## Crystals that contain selenium: density, formation energy and mean nearest-neighbour distance

We now look at 9 crystals that contain selenium. Their density, formation energy and mean nearest-neighbour distance, as given below, come from LDA calculations carried out in SIESTA. We should keep in mind that the mean atomic mass comes from the formula alone, not from the calculations.

\begin{tabular}{lrrrrr}
\hline
crystal & structure & density (g/cm³) & formation energy (eV/atom) & mean atomic mass (u) & mean nearest-neighbour distance (Å) \\
\hline
Zn4Te3Se & Amm2 & 5.9 & -0.308 & 90 & 2.50 \\
CdSe & P6\_3/mmc & 6.0 & -0.454 & 96 & 2.64 \\
Ge2BiSb3Se8 & R3m & 6.4 & -0.283 & 97 & 2.79 \\
CuAgHgSnSe4 & Ama2 & 6.6 & -0.120 & 101 & 2.48 \\
Sb4Te5Se & Cm & 6.7 & -0.091 & 120 & 2.87 \\
TiMoTe2Se2 & Pm & 6.9 & -0.607 & 93 & 2.59 \\
BiSbTe2Se & R3m & 7.3 & -0.246 & 133 & 3.01 \\
Au8TeSe4S3 & P3m1 & 9.3 & 0.266 & 132 & 2.48 \\
IrSe2 & Pa-3 & 10.6 & -0.202 & 117 & 2.49 \\
\hline
\end{tabular}

The formation energy ranges from -0.607 eV/atom for TiMoTe2Se2 up to 0.266 eV/atom for Au8TeSe4S3. There is a general tendency for the formation energy to be higher in crystals whose mean atomic mass is higher. Not every pair follows this. Although BiSbTe2Se has a higher mean atomic mass than CuAgHgSnSe4 (133 u against 101 u), its formation energy is lower (-0.246 eV/atom against -0.120 eV/atom). BiSbTe2Se and Au8TeSe4S3 have nearly the same mean atomic mass (133 u and 132 u), yet their values of formation energy differ clearly: -0.246 eV/atom against 0.266 eV/atom.

The volumes here come from LDA, which usually gives slightly smaller values than measurement and hence slightly higher densities.